For 8 crystals that contain tungsten, the Fermi velocity and Poisson's ratio were calculated with r2SCAN, using GPAW 26.7.0. The values are collected below.

```
crystal,structure,mean Fermi velocity (×10⁵ m/s),Poisson's ratio
AlW,Cmmm,7.41,0.31
WB2,P6/mmm,7.62,0.29
TaW,Imma,5.73,0.34
LiRu2W,Heusler,4.22,0.33
WSe3,ReO3 type,5.93,0.32
TaW,Cmmm,6.47,0.36
WMo,CsCl type,6.53,0.29
WP,I4_1md,4.95,0.28
```

In this table the Fermi velocity and the Poisson's ratio show no clear relation. No crystal here has a Fermi velocity above that of WB2, which is 7.62 ×10⁵ m/s, and none has one below that of LiRu2W, which is 4.22 ×10⁵ m/s.